## Mean nearest-neighbour distance and surface energy of films with (001) faces

We run SevenNet-0+D3(BJ) calculations in SevenNet 0.13.0 on 17 films with (001) faces and collect their mean nearest-neighbour distance and surface energy in the table below.

```
crystal      crystal structure    film  mean nearest-neighbour distance (Å)  surface energy (J/m²)
NaCO2(001)              P2_1/c  15.6 Å                                1.528                    1.5
SiGeO4(001)             P2_1/c   4.7 Å                                1.658                    1.1
SiO2(001)                 C2/c   3.4 Å                                1.675                    0.9
TiSiO4(001)               P2/c   4.5 Å                                1.744                    1.4
ScVO4(001)              I4_1/a  10.6 Å                                1.816                    0.7
MgSiO3(001)               Pnma   7.1 Å                                1.817                    1.8
GeO2(001)               rutile   7.2 Å                                1.841                    2.3
AgReO4(001)             I4_1/a   5.8 Å                                1.870                    0.4
ZrTiO4(001)               P2/c   7.6 Å                                1.943                    1.2
TiO2(001)             I4_1/amd   9.5 Å                                1.944                    1.3
TaNO(001)               P2_1/c   7.7 Å                                1.948                    1.9
SnO2(001)               rutile   8.0 Å                                2.022                    2.0
ZrO2(001)             I4_1/amd   8.1 Å                                2.093                    1.3
MgZnO2(001)           I4_1/amd   8.6 Å                                2.102                    1.1
CoSi(001)                P2_13   6.6 Å                                2.291                    2.1
RbF(001)             rock salt   5.7 Å                                2.796                    0.3
CsI(001)             rock salt   3.8 Å                                3.843                    0.1
```

If we plot surface energy against mean nearest-neighbour distance for these crystals, we get no clear pattern.